# Calculated mean nearest-neighbour distance and surface energy of films that contain phosphorus

This table covers 10 films that contain phosphorus. The columns give mean nearest-neighbour distance and surface energy, calculated with PET-OMAD-S in UPET.

| crystal | crystal structure | film | mean nearest-neighbour distance (Å) | surface energy (J/m²) |
|---|---|---|---|---|
| BP(10-10) | wurtzite | 11.0 Å | 1.91 | 1.747 |
| Ga2AsP(100) | Pmn2_1 | 4.0 Å | 2.32 | 0.602 |
| In3SbPN(11-20) | P3m1 | 4.0 Å | 2.33 | 0.287 |
| Al3AsP2(100) | Imm2 | 7.8 Å | 2.35 | 0.925 |
| Ga2SbP(11-20) | R3m | 8.1 Å | 2.42 | 0.533 |
| ZnSnAsP(11-20) | R3m | 6.2 Å | 2.43 | 0.657 |
| TaP(110) | I4_1md | 8.3 Å | 2.47 | 2.548 |
| AlInSbP(11-20) | R3m | 8.4 Å | 2.50 | 0.415 |
| LaIrP(110) | I4_1md | 5.8 Å | 2.50 | 1.147 |
| In4SbAsP2(010) | Cm | 8.7 Å | 2.58 | 0.531 |

TaP(110) has the highest surface energy in the table, 2.548 J/m². The lowest surface energy belongs to In3SbPN(11-20), with 0.287 J/m². Here the mean nearest-neighbour distance says little about the surface energy. No clear trend is seen. For the 4 crystals that contain antimony, the surface energy averages 0.442 J/m². For the remaining crystals it averages 1.271 J/m².